## Zinc-doped crystals and their calculated density of states near the Fermi level, distance to the site's neighbours and substitution energy

We computed the density of states near the Fermi level, distance to the site's neighbours and substitution energy of 11 zinc-doped crystals with r2SCAN in the unnamed plane-wave code. The values are listed below.

```
crystal    crystal structure                                                             defect  DOS within 0.4 eV of the Fermi level (states/eV per atom)  mean distance to neighbours (Å)  substitution energy (eV)
CaPd5Se               P4/mmm                                         Zn-doped, cell of 28 atoms                                                       0.36                           2.7994                       0.9
Nb2GaC              P6_3/mmc                                         Zn-doped, cell of 32 atoms                                                       0.39                           2.9868                       0.6
LaHg                  P4/mmm  Zn-doped, +3% biaxial strain in the (001) plane, cell of 32 atoms                                                       1.08                           3.5593                       0.5
LaGa2PtIr               Cmme                                         Zn-doped, cell of 30 atoms                                                       0.46                           2.5305                       0.9
SrPd2As2              P4/mmm                                         Zn-doped, cell of 30 atoms                                                       0.31                           2.5866                       0.4
Al5Mo                   R-3c                                         Zn-doped, cell of 36 atoms                                                       0.20                           2.7767                       0.2
Al4NiPt3                  R3                                         Zn-doped, cell of 32 atoms                                                       0.14                           2.6977                       0.8
Ti6AlInC2             P4/mmm                                         Zn-doped, cell of 40 atoms                                                       0.63                           2.9238                       0.5
HfGaNi                 P-62m                                         Zn-doped, cell of 27 atoms                                                       0.39                           2.5345                       0.6
Fe                       fcc                                         Zn-doped, cell of 27 atoms                                                       0.82                           2.5709                      −0.2
NiPdSi2               Pmn2_1                                         Zn-doped, cell of 32 atoms                                                       0.26                           2.5610                       0.0
```

The density of states near the Fermi level does not follow the distance to the site's neighbours in any obvious way here. The distance to the site's neighbours hardly distinguishes Zn-doped HfGaNi (2.5345 Å) from Zn-doped Fe (2.5709 Å), but the density of states near the Fermi level does: 0.39 states/eV per atom against 0.82 states/eV per atom. At the two ends of the range in distance to the site's neighbours are Zn-doped LaHg, with 3.5593 Å, and Zn-doped LaGa2PtIr, with 2.5305 Å.

We consider neutral defects only, and their energies are for atoms exchanged with the pure elements.